The table below lists the calculated formation energy, mean nearest-neighbour distance and minimum direct gap of 8 crystals of space group R3 that contain germanium, obtained with r2SCAN in VASP 6.6.1.

| crystal | formation energy (eV/atom) | mean nearest-neighbour distance (Å) | minimum direct gap (eV) |
|---|---|---|---|
| Ru4Si3Ge | -0.5472 | 2.40 | 0.36 |
| Hg2Ge2N3Cl3 | 0.0075 | 2.14 | 0.62 |
| Si5Ge7 | 0.0255 | 2.39 | 0.67 |
| Ge7Te6Se | -0.0476 | 2.74 | 0.87 |
| Cd2Ge2N3Cl3 | -0.3090 | 2.13 | 1.48 |
| Zn2Ge2N3Cl3 | -0.3814 | 2.07 | 1.69 |
| Mg2Ge2N3Cl3 | -0.7947 | 2.10 | 2.23 |
| Zr3Ge3N8 | -0.8165 | 1.89 | 2.70 |

Next, set minimum direct gap against mean nearest-neighbour distance. On the whole, the crystals with a larger minimum direct gap are those with a smaller mean nearest-neighbour distance. Compare Ge7Te6Se with Hg2Ge2N3Cl3. With 0.87 eV against 0.62 eV, Ge7Te6Se has the larger minimum direct gap, and still its mean nearest-neighbour distance is larger: 2.74 Å against 2.14 Å.